# Defect formation energy and maximum shift of a host atom of titanium vacancies

The following table contains defect formation energy and maximum shift of a host atom for 19 titanium vacancies. The values were calculated with the unnamed plane-wave code at the r2SCAN level.

```
crystal     crystal structure                                                                                defect  defect formation energy (eV)  max. shift of a host atom (Å)
ZrHfTi2O8                  Cm                                            Ti vacancy (site 1 of 2), cell of 35 atoms                          16.8                          0.453
ZrTi3O8                    P2                                            Ti vacancy (site 1 of 3), cell of 23 atoms                          16.3                          0.556
BaTiAg2S4                I222                                                          Ti vacancy, cell of 31 atoms                           7.2                          0.810
Ti3SeS5                     –                            Ti vacancy (next to 5 S and 1 Se), sheet, cell of 26 atoms                           6.3                          1.415
TiCrC2                   R-3m                                                          Ti vacancy, cell of 27 atoms                           5.4                          0.225
Ti4HgPbC2               P-6m2                                            Ti vacancy (site 2 of 2), cell of 31 atoms                           4.5                          0.109
TiGaCl6                     –                                                   Ti vacancy, sheet, cell of 31 atoms                           4.5                          0.980
TiNbSi4                  F222                                                          Ti vacancy, cell of 35 atoms                           4.1                          0.139
TiTaCN                    R3m                                                          Ti vacancy, cell of 27 atoms                           3.8                          0.143
TiCoSb           half-Heusler                                                          Ti vacancy, cell of 23 atoms                           3.7                          0.024
Ti4Si5Ge3                  C2                                            Ti vacancy (site 2 of 3), cell of 35 atoms                           3.7                          0.193
Hf2TiNb3N6               P3m1                                                          Ti vacancy, cell of 47 atoms                           3.7                          0.101
ZrTiN2                   R-3m                                                          Ti vacancy, cell of 31 atoms                           3.5                          0.117
HfTi2N3                 P-3m1                                                          Ti vacancy, cell of 23 atoms                           3.1                          0.110
HfTi3CN3                  R3m  Ti vacancy (site 1 of 3), +4.5% biaxial strain in the (0001) plane, cell of 31 atoms                           3.1                          0.124
TiTaNb2N4                P3m1                Ti vacancy, +1.5% biaxial strain in the (0001) plane, cell of 31 atoms                           2.9                          0.093
Ti                        hcp                                                          Ti vacancy, cell of 35 atoms                           2.3                          0.045
Ti3TaSi4                 Pmmm                                            Ti vacancy (site 1 of 3), cell of 31 atoms                           2.0                          0.188
Ti4Al5Ag               P4/mmm                                            Ti vacancy (site 2 of 2), cell of 39 atoms                           1.9                          0.101
```

The maximum shift of a host atom is mostly larger where the defect formation energy is higher. An exception is formed by the Ti vacancy in TiCoSb and the Ti vacancy in Ti3TaSi4: the defect formation energy of the Ti vacancy in TiCoSb (3.7 eV) is higher than that of the Ti vacancy in Ti3TaSi4 (2.0 eV), yet its maximum shift of a host atom (0.024 Å) is smaller than that of the Ti vacancy in Ti3TaSi4 (0.188 Å). A mean defect formation energy of 12.2 eV is found for the 3 crystals that contain zirconium, compared with 3.9 eV for the remainder. Among the crystals listed, the Ti vacancy in ZrHfTi2O8 has the highest defect formation energy, at 16.8 eV, and the Ti vacancy in Ti4Al5Ag the lowest, at 1.9 eV.